This table holds calculated formation energy and lattice parameter a for 8 crystals of space group Fm-3m that contain rhenium. The calculations used PBEsol and were run in Quantum ESPRESSO.

| crystal | formation energy (eV/atom) | a (Å) |
|---|---|---|
| Ca2TiReO6 | -2.64 | 7.73 |
| Ba2LiReO6 | -2.46 | 8.08 |
| Sr2LiReO6 | -2.44 | 7.80 |
| Ca2LiReO6 | -2.35 | 7.62 |
| Ba2ZnReO6 | -2.25 | 8.07 |
| TiRePb2O6 | -1.83 | 7.87 |
| LiRePb2O6 | -1.56 | 7.87 |
| AlRe3 | 0.02 | 6.12 |

There is no clear trend linking the formation energy to the lattice parameter a in these results. Along Ca2LiReO6 7.62 Å, Sr2LiReO6 7.80 Å, Ba2LiReO6 8.08 Å, where one element moves down its group, the lattice parameter a rises step by step.